Data set: crystals that contain oxygen and their volume per atom and density

Below are 10 crystals that contain oxygen. Their volume per atom and density were computed at the PET-MAD-S 1.6 level with UPET. The mean atomic masses require no calculation. They are taken from the formulas.

```
crystal            volume per atom (Å³)  density (g/cm³)  mean atomic mass (u)
IrWO4 (Cmmm)                       11.0             11.1                 73.34
Ir3RuO8 (Immm)                     10.6             10.5                 67.14
ReW2O9 (P-3m1)                     13.5              7.2                 58.16
WO3 (Pbcm)                         13.9              6.9                 57.96
HfSiO4 (C2/m)                      12.0              6.2                 45.10
As2O3 (P4_2/mcm)                   12.5              5.3                 39.57
Sc2HfGeO7 (Cm)                     13.5              5.1                 41.18
Al2Ga2SiO8 (C2/m)                   9.9              4.5                 26.88
Ca4BiPO (I4mm)                     24.3              4.1                 59.47
Si2N2O (Cmc2_1)                    11.9              2.8                 20.04
```

The density and the mean atomic mass go roughly hand in hand here. A higher density generally comes with a higher mean atomic mass. An example against the trend is HfSiO4 compared with Ca4BiPO. With 6.2 g/cm³ against 4.1 g/cm³, HfSiO4 has the higher density. Its mean atomic mass, however, is lower: 45.10 u against 59.47 u. Compare Ca4BiPO with HfSiO4. The atoms of Ca4BiPO are heavier, yet Ca4BiPO is the less dense crystal. Its volume per atom is 24.3 Å³, while that of HfSiO4 is 12.0 Å³. Since density is mass over volume per atom, the larger volume explains the result. The density ranges from 2.8 g/cm³ for Si2N2O to 11.1 g/cm³ for IrWO4. So IrWO4 has the highest value, and Si2N2O has the lowest.